Crystals that contain manganese: calculated maximum zone-centre phonon frequency without LO shift, Young's modulus and elastic constant C11

Calculations with UPET at the PET-OMat-S level yielded the maximum zone-centre phonon frequency without LO shift, Young's modulus and elastic constant C11 reported below for 15 crystals that contain manganese. The column of mean atomic masses is derived from the formulas and is not a result of the calculations.

```
crystal                mean atomic mass (u)  max. phonon at Γ, no LO shift (cm⁻¹)  Young's modulus (GPa)  C11 (GPa)
Mn4N (Pm-3m)                             47                                 613.3                 301.68        396
Mn3Co5 (Im-3m)                           57                                 299.6                 212.95        231
MnPt3 (Cu3Au type)                      160                                 196.4                 196.79        255
Ca4Mn2Ga2O11 (P4/mmm)                    31                                 876.3                 171.49        294
CaMnCoP2 (I-4m2)                         43                                 416.5                 161.07        234
V2MnCoSb2 (R3m)                          77                                 293.4                 155.16        196
Li2MnCo3O8 (R3m)                         27                                 635.1                 147.61        237
Mn6AlBSb (P-6)                           54                                 580.8                 130.67        166
Mn7Co (Im-3m)                            55                                 287.7                  93.20        130
NbMn (R-3m)                              74                                 209.5                  75.93        258
BaNbMnAs2 (I-4m2)                        87                                 245.5                  71.01         81
MnCrTl2Cl6 (P4/mmm)                      73                                 245.7                  41.13         57
MnCuTe2 (P-3m1)                          93                                 156.1                  33.40         79
Mn2CdPdSb2 (R3m)                         95                                 186.9                  22.13         79
MnCdPI (P3m1)                            81                                 224.5                  16.89         55
```

Across the table, the elastic constant C11 generally follows the Young's modulus: where the Young's modulus is higher, the elastic constant C11 is usually higher too. For Mn3Co5 and NbMn the tendency does not hold. With 212.95 GPa, the Young's modulus of Mn3Co5 is higher than the 75.93 GPa of NbMn, yet its elastic constant C11, 231 GPa, is lower than 258 GPa. Among the crystals in the table, Mn4N has the highest Young's modulus (301.68 GPa), whereas MnCdPI has the lowest (16.89 GPa).